The 15 crystals of space group C2 that contain selenium below are listed with their density, band gap and volume per atom, computed by PBE in CP2K. The mean atomic mass is not a calculated result. It follows from the chemical formula. Calculated with PBE, a band gap is usually smaller than the measured one.

| crystal | mean atomic mass (u) | density (g/cm³) | band gap (eV) | volume per atom (Å³) |
|---|---|---|---|---|
| Ti2GaSeS2 | 51.4 | 4.958 | 0.00 | 17.22 |
| Sn3TeSeS | 99.1 | 5.581 | 0.00 | 29.49 |
| LaTa2AlSe8 | 96.6 | 6.000 | 0.20 | 26.74 |
| Ge6Te3Se2S | 84.0 | 5.437 | 0.26 | 25.67 |
| Pb6Te3Se2S | 151.3 | 7.732 | 0.45 | 32.50 |
| Cd6TeSe3S2 | 91.9 | 5.144 | 0.51 | 29.68 |
| TeSe5 | 87.1 | 4.915 | 0.68 | 29.42 |
| In2CdTe2Se2 | 107.9 | 5.248 | 0.69 | 34.14 |
| CsCrP2Se7 | 72.7 | 3.740 | 0.85 | 32.28 |
| Al2Au2TeSe3 | 101.6 | 6.390 | 0.89 | 26.39 |
| Al2Ag2TeSe3 | 79.3 | 4.897 | 0.99 | 26.88 |
| Zn6TeSe3S2 | 68.4 | 4.842 | 1.12 | 23.46 |
| Ge2Se3S | 69.0 | 4.029 | 1.62 | 28.45 |
| Li2Al2TeSe3 | 54.0 | 3.537 | 2.60 | 25.37 |
| Si3SeO8 | 24.3 | 2.703 | 3.65 | 14.91 |

A larger band gap mostly goes with a lower density in these crystals. A deviation: Al2Au2TeSe3 has band gap 0.89 eV and density 6.390 g/cm³, while Ti2GaSeS2 has band gap 0.00 eV and density 4.958 g/cm³. Although the band gap of Al2Au2TeSe3 is larger, its density is higher.